We calculated the band gaps of 9 crystals that contain selenium with G0W0@PBE as implemented in VASP, and the table that follows reports the values obtained. Before these calculations, the crystal structures had been relaxed with PBEsol. The column giving the mean atomic mass is determined by the formula of each crystal rather than by the calculations.

```
crystal        structure  band gap (eV)  mean atomic mass (u)
Li2Se       antifluorite            4.4                    31
Na2Se       antifluorite            3.7                    42
BaLi2Se2          I4/mmm            2.9                    62
MgScSe2I            P2/m            2.4                    71
ZnCdTeSe             R3m            1.5                    96
BaTeSe              Fmmm            1.2                   115
NaLiCu2Se2          P4mm            0.9                    52
HgPbSe2             P3m1            0.7                   141
RuSe2               Pnnm            0.6                    86
```

As a rule, though not without exceptions, the crystals with a larger band gap are those with a lower mean atomic mass. An exception to the trend appears when MgScSe2I is compared with NaLiCu2Se2. The band gap of MgScSe2I, 2.4 eV, is larger than that of NaLiCu2Se2, 0.9 eV, and still its mean atomic mass is higher, 71 u against 52 u. The band gap of Li2Se, 4.4 eV, is the largest in the set, whereas that of RuSe2, 0.6 eV, is the smallest.